### Calculated bulk modulus and elastic constant C44 for crystals that contain aluminium

Here we look at 12 crystals that contain aluminium. Their bulk modulus and elastic constant C44 were calculated with SevenNet-l3i5 in SevenNet 0.13.0 and are given in the table. The mean atomic mass simply follows from each formula and does not come from the calculations.

```json
[
  {"crystal": "TaAlWMo", "structure": "F-43m", "mean atomic mass (u)": 121.9, "bulk modulus (GPa)": 237, "C44 (GPa)": 79.7},
  {"crystal": "Ti3AlO6", "structure": "R3", "mean atomic mass (u)": 26.7, "bulk modulus (GPa)": 201, "C44 (GPa)": 62.6},
  {"crystal": "Al3NiRhRu", "structure": "P4mm", "mean atomic mass (u)": 57.3, "bulk modulus (GPa)": 198, "C44 (GPa)": 54.6},
  {"crystal": "TiNbAl2Co8", "structure": "P3m1", "mean atomic mass (u)": 55.5, "bulk modulus (GPa)": 186, "C44 (GPa)": 35.4},
  {"crystal": "Ta2Al3Co", "structure": "R-3m", "mean atomic mass (u)": 83.6, "bulk modulus (GPa)": 169, "C44 (GPa)": 76.5},
  {"crystal": "Al2RuBiO6", "structure": "R3", "mean atomic mass (u)": 46.0, "bulk modulus (GPa)": 163, "C44 (GPa)": 69.9},
  {"crystal": "LuAlIn2O6", "structure": "R3", "mean atomic mass (u)": 52.8, "bulk modulus (GPa)": 159, "C44 (GPa)": 67.8},
  {"crystal": "MnAlNi", "structure": "P6_3/mmc", "mean atomic mass (u)": 46.9, "bulk modulus (GPa)": 141, "C44 (GPa)": 40.2},
  {"crystal": "Sc3AlCu2O8", "structure": "R-3m", "mean atomic mass (u)": 29.8, "bulk modulus (GPa)": 128, "C44 (GPa)": 34.6},
  {"crystal": "AlGa6As4P3", "structure": "R3m", "mean atomic mass (u)": 59.9, "bulk modulus (GPa)": 65, "C44 (GPa)": 29.1},
  {"crystal": "Al5In2Sb7", "structure": "I-4m2", "mean atomic mass (u)": 86.9, "bulk modulus (GPa)": 42, "C44 (GPa)": 18.4},
  {"crystal": "AlInTe2", "structure": "R-3m", "mean atomic mass (u)": 99.3, "bulk modulus (GPa)": 32, "C44 (GPa)": 16.3}
]
```

The elastic constant C44 and the bulk modulus mostly rise together here. The tendency does not hold everywhere. Compare Ta2Al3Co and Ti3AlO6: the elastic constant C44 is 76.5 GPa for Ta2Al3Co and 62.6 GPa for Ti3AlO6, while the bulk modulus is 169 GPa for Ta2Al3Co and 201 GPa for Ti3AlO6, so the bulk modulus of Ta2Al3Co is lower. The tendency does not hold for Al2RuBiO6 and Al3NiRhRu either. The elastic constant C44 is higher for Al2RuBiO6 (69.9 GPa) than for Al3NiRhRu (54.6 GPa), but the bulk modulus of Al2RuBiO6 is lower, 163 GPa as opposed to 198 GPa. Among the crystals that contain indium, 3 in all, the mean bulk modulus is 78 GPa, while the remaining crystals average 165 GPa. The highest bulk modulus belongs to TaAlWMo (237 GPa). The lowest bulk modulus belongs to AlInTe2 (32 GPa).